### Computed effective electron mass and minimum direct gap of some crystals of three elements

The table below lists the effective electron mass and minimum direct gap of 13 crystals of three elements, as calculated with PBEsol in CP2K 2026.2. The geometries were not relaxed with the method used here but beforehand with r2SCAN. The column for mean atomic mass is included for comparison. It is fixed by the formula rather than obtained from the calculations.

```
crystal   structure  electron mass (mₑ)  mean atomic mass (u)  minimum direct gap (eV)
Rb3W2Cl9   P6_3/mmc                7.46                  67.4                    1.244
Li7BiO6          R3                0.70                  25.3                    2.272
Li7SbO6          R3                0.66                  19.0                    3.805
HfTi3O8        C222                0.65                  37.5                    2.225
WPbO5            Pm                0.54                  67.3                    1.402
SnSiO4        P-6m2                0.53                  35.1                    2.755
SnSiO4           Cc                0.52                  35.1                    3.245
CsKF2        P4/mmm                0.47                  52.5                    5.070
SiGeO4       P2_1/c                0.35                  27.5                    2.940
InSbO4       P3_121                0.33                  50.1                    1.843
LaInSe3        Pnma                0.32                  98.1                    0.877
SiGe3O8        P2/m                0.28                  31.2                    2.138
CdSiO3         C2/m                0.28                  37.7                    1.676
```

Dividing the table into the 10 crystals that contain oxygen and those that do not gives mean effective electron mass values of 0.48 mₑ and 2.75 mₑ respectively. The minimum direct gap and the effective electron mass of these crystals do not appear to be related in any clear way.